Computed ionisation energy, electron affinity and minimum direct gap for films that contain oxygen

We calculated the ionisation energy, electron affinity and minimum direct gap of 11 films that contain oxygen with HSEsol in the unnamed plane-wave code and list the results below. The crystal structures had been relaxed beforehand with r2SCAN.

```
crystal            crystal structure    film  ionisation energy (eV)  electron affinity (eV)  minimum direct gap (eV)
CdO(001)                    P4_2/mnm   7.2 Å                     6.6                   4.832                      1.8
MgZnO2(010)                     C2/m   7.5 Å                     5.6                   3.272                      2.4
NaIO4(001)                    I4_1/a   8.5 Å                     9.6                   5.448                      4.2
Mg3Zn2CdO6(10-10)               P31m  10.0 Å                     6.9                   3.612                      3.3
MgTiO3(0001)                     R-3   9.2 Å                     6.8                   1.504                      5.4
ThSiO4(110)                 I4_1/amd   5.0 Å                     7.9                   2.591                      5.3
Cs2O(11-20)                     R-3m   8.2 Å                     2.6                   0.963                      1.7
TaVO5(010)                    P2_1/m   5.6 Å                     8.0                   4.451                      3.7
TiZnO3(0001)                     R-3  18.4 Å                     7.4                   2.636                      4.8
LiNbO3(001)                     C2/c   9.8 Å                     7.3                   3.114                      4.1
MgZn4O5(100)                    C2/m  13.0 Å                     5.6                   4.462                      1.1
```

Crystals with a higher ionisation energy tend to have a larger minimum direct gap as well. The trend does not hold for TaVO5(010) relative to MgTiO3(0001). The ionisation energy is higher for TaVO5(010) (8.0 eV) than for MgTiO3(0001) (6.8 eV), while the minimum direct gap is smaller for TaVO5(010) (3.7 eV) than for MgTiO3(0001) (5.4 eV). The smallest minimum direct gap, 1.1 eV, belongs to MgZn4O5(100), and the largest, 5.4 eV, to MgTiO3(0001).